For 8 crystals of space group I4mm that contain oxygen, the table gives the band gaps obtained from LDA calculations in SIESTA. Relaxation of the crystal structures had been done beforehand with PBEsol. From the formula alone follows the mean atomic mass, which is therefore not a calculated quantity.

```
crystal    mean atomic mass (u)  band gap (eV)
ZrMoO5                    38.17            0.7
Sr3NbGaO7                 44.79            0.4
WSnO5                     54.65            2.0
BaSrRhO4                  55.98            0.0
BaHfFeO4                  62.24            0.0
HfWO5                     63.19            1.3
ZrTiPb2O6                 64.95            2.1
BaSrIrO4                  68.74            0.0
```

For these crystals, knowing the band gap says little about the mean atomic mass. On average, the band gap is 0.0 eV for the 3 crystals that contain barium and 1.3 eV for the rest.